The minimum direct gap and mean nearest-neighbour distance of 14 crystals that contain nitrogen appear in the table that follows. They come from calculations with PBE, carried out in VASP.

| crystal | structure | minimum direct gap (eV) | mean nearest-neighbour distance (Å) |
|---|---|---|---|
| Y2ScBN4 | Cm | 1.71 | 1.779 |
| Ti5SiN8 | F-43m | 0.42 | 1.915 |
| Sc2ZrS2N2 | P-6m2 | 0.76 | 2.366 |
| GaIn2N3 | Cc | 0.18 | 2.037 |
| KLiHfN2 | P-4m2 | 2.56 | 2.246 |
| Sc5AlIn2N8 | P3m1 | 1.50 | 2.083 |
| YScGaN3 | I4mm | 0.58 | 2.150 |
| WN2 | P-6m2 | 1.35 | 1.646 |
| ScAlN2 | P-6m2 | 1.66 | 2.047 |
| Y2Sc2GaN5 | R3m | 1.17 | 2.299 |
| Mg2NF | P-3m1 | 0.26 | 2.207 |
| Sc5GaN6 | Cm | 1.53 | 2.089 |
| Ga5InN6 | P2/m | 1.17 | 2.077 |
| Al3Ga4InN8 | Cm | 1.74 | 1.942 |

No crystal in the table exceeds the mean nearest-neighbour distance of Sc2ZrS2N2, which is 2.366 Å, and none falls below that of WN2, which is 1.646 Å. Setting the minimum direct gap against the mean nearest-neighbour distance, we find no consistent pattern in these crystals.